Sheets that contain sulfur: band gap and energy above the bulk

For 10 sheets that contain sulfur I ran HSE06+D3 calculations in VASP 6.6.1 to get the band gap and energy above the bulk. The values are in the table.

```
crystal           form  band gap (eV)  energy above the bulk (J/m²)
ZrS3      single layer          2.033                          0.26
InS           4 layers          1.952                          0.20
InSbS         4 layers          1.772                          0.23
SiS           2 layers          0.979                          0.18
SnS2          2 layers          2.450                          0.22
ZrHf4S10  single layer          2.050                          0.24
Sn4TeS7   single layer          1.617                          0.20
SiS2      single layer          2.311                          0.25
V2Pd3S8       3 layers          2.277                          0.28
WMoS4     single layer          2.321                          0.35
```

As a rough rule, a higher energy above the bulk comes with a larger band gap in these crystals. One exception is ZrS3: its energy above the bulk is higher than that of SnS2 (0.26 J/m² against 0.22 J/m²), yet its band gap is smaller (2.033 eV against 2.450 eV). The band gap runs from 0.979 eV for SiS up to 2.450 eV for SnS2.